# Worked example with crystals that contain carbon: volume per atom, minimum optical phonon frequency and maximum zone-centre phonon frequency without LO shift

Here we look at 12 crystals that contain carbon. For each one, the table gives the volume per atom, minimum optical phonon frequency and maximum zone-centre phonon frequency without LO shift as calculated with SevenNet-l3i5 using SevenNet.

```
crystal      structure  volume per atom (Å³)  min. optical phonon at Γ (cm⁻¹)  max. phonon at Γ, no LO shift (cm⁻¹)
HfSi2C3           P3m1                12.888                               71                                   915
Si7PbC8           P3m1                11.351                               57                                   894
SiC               Pnnm                11.002                              216                                   821
TaGaC2          P6_3mc                13.252                               70                                   815
HfTiCN            P3m1                11.206                              187                                   787
TiMoCN             R3m                10.211                               96                                   731
RuMoCN            P3m1                10.575                              −78                                   724
Ti3Mo3Si2C4      P-3m1                12.056                               53                                   682
NbMoCN             R3m                10.856                             −119                                   645
TaNb2CN2            Cm                11.244                              141                                   613
NbAlWC           P-6m2                14.201                               48                                   554
Zr6B5C            C2/m                14.460                              158                                   544
```

Looking down the column, HfSi2C3 has the highest maximum zone-centre phonon frequency without LO shift in the table (915 cm⁻¹), while Zr6B5C has the lowest (544 cm⁻¹). Within this table, knowing the volume per atom of a crystal does not help to predict its maximum zone-centre phonon frequency without LO shift in any clear way. Splitting the table into two groups helps. Those that contain niobium, 3 crystals in all, average 604 cm⁻¹ in maximum zone-centre phonon frequency without LO shift, compared with 768 cm⁻¹ for the rest. Some phonon frequencies in a table like this one can be negative. By convention these stand for imaginary frequencies, which show that the structure is not stable in this form.